# Computed mean nearest-neighbour distance, density of states near the Fermi level and Fermi velocity for crystals of two elements

This table lists the mean nearest-neighbour distance, density of states near the Fermi level and Fermi velocity of 9 crystals of two elements, calculated with optPBE-vdW in VASP.

| crystal | mean nearest-neighbour distance (Å) | DOS within 0.2 eV of the Fermi level (states/eV per atom) | mean Fermi velocity (×10⁵ m/s) |
|---|---|---|---|
| NbTe2 (R3m) | 2.828 | 1.03 | 2.346 |
| NbSe2 (R3m) | 2.628 | 0.99 | 2.167 |
| TaW (Fd-3m) | 2.812 | 0.74 | 6.512 |
| HgO (CsCl type) | 2.632 | 0.58 | 1.610 |
| MnGa2 (P4/mmm) | 2.519 | 0.46 | 4.095 |
| ZnO (CsCl type) | 2.338 | 0.37 | 1.444 |
| NiSi2 (fluorite) | 2.372 | 0.31 | 7.112 |
| CdO (rock salt) | 2.395 | 0.27 | 2.106 |
| NbN (NiAs type) | 2.222 | 0.21 | 4.301 |

The mean nearest-neighbour distance and the density of states near the Fermi level mostly move together, so a larger mean nearest-neighbour distance usually means a higher density of states near the Fermi level. CdO and ZnO go against the trend. With 2.395 Å against 2.338 Å, CdO has the larger mean nearest-neighbour distance, yet its density of states near the Fermi level of 0.27 states/eV per atom is lower than the 0.37 states/eV per atom of ZnO.